For this table I ran MACE with MACE-MPA-0 on 7 films that contain iron and took their surface energy and mean nearest-neighbour distance from the output.

| crystal | crystal structure | film | surface energy (J/m²) | mean nearest-neighbour distance (Å) |
|---|---|---|---|---|
| FeTeS(001) | P2_1/c | 8.9 Å | 0.28 | 2.3089 |
| MnGaFePt(110) | F-43m | 8.5 Å | 1.52 | 2.5675 |
| ScTaFe(110) | Fmmm | 9.0 Å | 1.82 | 2.4805 |
| TaNbAl2Fe4(11-20) | R-3m | 6.3 Å | 2.18 | 2.5066 |
| MnFeNi2(100) | I-4m2 | 7.0 Å | 2.35 | 2.4575 |
| MnFeTe2(11-20) | P-3m1 | 6.2 Å | 0.47 | 2.6092 |
| MnAl2Fe(110) | P4/mmm | 8.1 Å | 1.79 | 2.5135 |

MnFeTe2(11-20) comes out on top in mean nearest-neighbour distance at 2.6092 Å, while FeTeS(001) sits at the bottom with 2.3089 Å. I looked for a trend between surface energy and mean nearest-neighbour distance, but the values look scattered.